Crystals of space group P4/mmm: minimum optical phonon frequency and lattice parameter a

The table lists 6 crystals of space group P4/mmm with their minimum optical phonon frequency and lattice parameter a, calculated with HSEsol in the unnamed plane-wave code. The column of mean atomic mass was obtained from the formula alone.

| crystal | mean atomic mass (u) | min. optical phonon at Γ (cm⁻¹) | a (Å) |
|---|---|---|---|
| CdPbS2 | 96 | 21.64 | 4.01 |
| CdSnS2 | 74 | 41.34 | 3.93 |
| MgCdS2 | 50 | 82.52 | 3.75 |
| GaRh5P | 88 | 108.93 | 3.88 |
| NiPd2Sn | 98 | 113.98 | 3.87 |
| GaNi5P | 56 | 143.70 | 3.53 |

CdPbS2 has the largest lattice parameter a (4.01 Å) and GaNi5P the smallest lattice parameter a (3.53 Å). A larger lattice parameter a tends to go with a lower minimum optical phonon frequency, though not in every case. GaRh5P and MgCdS2 run against this. GaRh5P has the larger lattice parameter a (3.88 Å against 3.75 Å), but its minimum optical phonon frequency, 108.93 cm⁻¹, is higher than the 82.52 cm⁻¹ of MgCdS2.